I run PBEsol calculations in GPAW for 10 films that contain tin, and the table shows the resulting mean nearest-neighbour distance, work function and density of states near the Fermi level.

\begin{tabular}{lrrrrr}
\hline
crystal & crystal structure & film & mean nearest-neighbour distance (Å) & work function (eV) & DOS within 0.2 eV of the Fermi level (states/eV per atom) \\
\hline
Ca2GeSn(010) & Amm2 & 7.0 Å & 2.8631 & 3.383 & 0.512 \\
Na2AlSi2Sn(100) & – & 8 Å, Sn at the surface & 2.7191 & 3.645 & 0.158 \\
Al5Cu7Sn2(110) & – & 14 Å, Sn at the surface & 2.5534 & 3.997 & 0.312 \\
Pt2SnPb(10-10) & – & 7 Å, Pb at the surface & 2.6819 & 4.011 & 0.441 \\
LiSn2As2(11-20) & – & 8 Å, Sn at the surface & 2.6640 & 4.102 & 0.311 \\
CrSn2(0001) & P6\_222 & 12.4 Å & 2.8139 & 4.191 & 0.784 \\
SnSb2(0001) & – & 11 Å, Sn at the surface & 2.9115 & 4.575 & 0.577 \\
Cd2SnTeSe2(11-20) & P3m1 & 6.3 Å & 2.7284 & 4.623 & 0.301 \\
CuAu2Sn(110) & P4mm & 10.1 Å & 2.7036 & 4.749 & 0.386 \\
TaCu2Sn(10-10) & – & 7 Å, Ta at the surface & 2.4885 & 4.766 & 1.109 \\
\hline
\end{tabular}

I see no clear relation between the mean nearest-neighbour distance and the work function in this table. TaCu2Sn(10-10) has the smallest mean nearest-neighbour distance, 2.4885 Å, and SnSb2(0001) the largest, 2.9115 Å. Compare Na2AlSi2Sn(100) and CuAu2Sn(110). Their mean nearest-neighbour distance is nearly equal, 2.7191 Å against 2.7036 Å, yet the work function is 3.645 eV for the one and 4.749 eV for the other.